None of the numbers in this table were measured. They are the formation energy, net spin moment per atom outside the frozen 4f shells and volume per atom of 9 crystals of four elements, computed with PBE in VASP 6.6.1. One column is different in kind: the mean atomic mass is simply worked out from the formula of each crystal.

| crystal | mean atomic mass (u) | formation energy (eV/atom) | net moment per atom, without frozen 4f (μB) | volume per atom (Å³) |
|---|---|---|---|---|
| SmCo9NiAu3 (Fmm2) | 95 | 0.03 | 1.1 | 14.3 |
| Ho2Y3AlFe5 (Cmcm) | 82 | −0.10 | 0.1 | 19.8 |
| SmGa2Co8Ni (I4_1/amd) | 68 | −0.14 | 0.8 | 13.0 |
| TbFe8NiSi2 (I4_1/amd) | 60 | −0.25 | 1.3 | 12.8 |
| ErAl8Fe2Au2 (Cmcm) | 68 | −0.35 | 0.0 | 16.1 |
| PrZrFeGe4 (Cmcm) | 83 | −0.52 | 0.2 | 19.4 |
| La3SmNi4Si4 (P4mm) | 76 | −0.72 | 0.0 | 19.7 |
| Tb3Tl2Ni2P4 (P-3m1) | 102 | −0.92 | 0.0 | 21.8 |
| BaTm2NiSe5 (I4/mcm) | 103 | −1.71 | 0.0 | 24.3 |

There is a general tendency in the table for a larger net spin moment per atom outside the frozen 4f shells to go along with a smaller volume per atom. Compare Ho2Y3AlFe5 and ErAl8Fe2Au2: the net spin moment per atom outside the frozen 4f shells is larger for Ho2Y3AlFe5 (0.1 μB, against 0.0 μB), while the volume per atom is larger (19.8 Å³, against 16.1 Å³). No crystal here exceeds BaTm2NiSe5 in volume per atom, which reaches 24.3 Å³, and none falls below TbFe8NiSi2, at 12.8 Å³.